# Values of density, minimum direct gap and maximum zone-centre phonon frequency without LO shift for crystals of space group Fm-3m

This table gives calculated density, minimum direct gap and maximum zone-centre phonon frequency without LO shift for 13 crystals of space group Fm-3m. The calculations used PBEsol and were run in VASP 6.6.1. As a quantity determined by the formula, the mean atomic mass is not among the calculated results.

```
crystal      density (g/cm³)  minimum direct gap (eV)  mean atomic mass (u)  max. phonon at Γ, no LO shift (cm⁻¹)
Zn2FeH6                5.447                    2.035                 21.41                                1994.4
Na2NbVO6               4.231                    0.556                 28.58                                 916.5
CaTi2GeO6              4.456                    1.950                 30.44                                 884.0
Na6Te2ClO8F            3.071                    2.827                 31.98                                 802.0
K3PCl6                 2.041                    2.917                 36.10                                 289.2
Ba2RuH6                5.090                    2.051                 42.42                                1735.2
WMoO6                  5.690                    0.176                 46.97                                1033.1
Cs2NaYF6               4.485                    7.081                 49.17                                 470.4
Ba2NaIO6               6.033                    2.451                 52.05                                 713.5
MgAg6Cl8               4.969                    0.985                 63.67                                 261.0
Cs2NaScBr6             4.073                    3.161                 81.32                                 243.6
K3Bi                   3.465                    0.251                 81.57                                 112.0
Cs2YAgBr6              4.585                    3.617                 94.20                                 194.9
```

Of the crystals listed, Zn2FeH6 has the highest maximum zone-centre phonon frequency without LO shift, at 1994.4 cm⁻¹, and K3Bi has the lowest, at 112.0 cm⁻¹. Crystals with a higher mean atomic mass generally have a lower maximum zone-centre phonon frequency without LO shift. The tendency does not hold for Ba2RuH6 and CaTi2GeO6: Ba2RuH6 has the higher mean atomic mass of the two, 42.42 u against 30.44 u, but its maximum zone-centre phonon frequency without LO shift, 1735.2 cm⁻¹, is higher than that of CaTi2GeO6, 884.0 cm⁻¹.